The table below lists the density, band gap and mean nearest-neighbour distance of 17 crystals of space group R3m that contain oxygen. All values were calculated with PBEsol using GPAW.

| crystal | density (g/cm³) | band gap (eV) | mean nearest-neighbour distance (Å) |
|---|---|---|---|
| TiSi3O8 | 1.90 | 4.28 | 1.6371 |
| ScSbO3 | 4.92 | 3.33 | 2.0136 |
| KPCO | 1.54 | 3.27 | 1.7287 |
| Si3SnO8 | 2.32 | 3.26 | 1.6405 |
| Ba2SrTiMoO8 | 5.02 | 2.85 | 1.9492 |
| Ba3TiMoO8 | 5.30 | 2.82 | 1.9739 |
| Sr3TiMoO8 | 4.63 | 2.71 | 1.9283 |
| TiSnPb2O6 | 8.66 | 2.51 | 2.0678 |
| CaTiO3 | 3.91 | 2.33 | 1.9794 |
| MgTiO3 | 3.43 | 2.26 | 1.8727 |
| BaTiO3 | 6.05 | 2.24 | 2.0664 |
| SrTiO3 | 5.13 | 1.92 | 2.0775 |
| GeSn3O8 | 2.89 | 1.65 | 1.8358 |
| AlInCdO4 | 6.17 | 1.04 | 1.9979 |
| NiPO3 | 4.02 | 0.00 | 1.7280 |
| Fe2BiPO6 | 6.15 | 0.00 | 1.8227 |
| ZnPtSeO | 9.98 | 0.00 | 2.0592 |

Crystals with a larger mean nearest-neighbour distance tend to have a higher density as well. We should not read too much into this tendency. For CaTiO3 the mean nearest-neighbour distance is 1.9794 Å and for Fe2BiPO6 it is 1.8227 Å, so CaTiO3 has the larger mean nearest-neighbour distance. Its density, however, is lower, at 3.91 g/cm³ against 6.15 g/cm³. SrTiO3 and AlInCdO4 also go against the tendency. SrTiO3 has the larger mean nearest-neighbour distance of the two, 2.0775 Å compared with 1.9979 Å, but its density of 5.13 g/cm³ is lower than the 6.17 g/cm³ of AlInCdO4. Among the crystals in the table, SrTiO3 has the largest mean nearest-neighbour distance (2.0775 Å), and TiSi3O8 has the smallest mean nearest-neighbour distance (1.6371 Å). Band gaps calculated with PBEsol are usually smaller than measured ones.